The table lists the volume per atom and density of 7 crystals that contain selenium, calculated with SevenNet-0 in SevenNet. The mean atomic mass is not a calculated result. It follows from the chemical formula. Whether each of these crystals can actually be made is not determined by such calculations, and some are known only on paper.

| crystal | structure | volume per atom (Å³) | density (g/cm³) | mean atomic mass (u) |
|---|---|---|---|---|
| GaInTl2Se4 | I-42m | 28.854 | 6.540 | 113.6 |
| Ta3NbSe10 | Pmm2 | 26.743 | 6.322 | 101.8 |
| ZnHgSeS | P3m1 | 25.210 | 6.208 | 94.3 |
| Ga2TeSeS | Cc | 28.772 | 4.364 | 75.6 |
| Cu2GeSe3 | Imm2 | 22.232 | 5.436 | 72.8 |
| Al2Se3 | R3 | 25.517 | 3.786 | 58.2 |
| Ga2Cu2SeS3 | I4/mmm | 17.056 | 5.375 | 55.2 |

The volume per atom is largest for GaInTl2Se4 and smallest for Ga2Cu2SeS3, at 28.854 Å³ and 17.056 Å³ respectively. The table shows a broad positive relation between volume per atom and mean atomic mass: a larger volume per atom usually accompanies a higher mean atomic mass. An exception is Ga2TeSeS: its volume per atom is larger than that of Ta3NbSe10 (28.772 Å³ against 26.743 Å³), yet its mean atomic mass is lower (75.6 u against 101.8 u).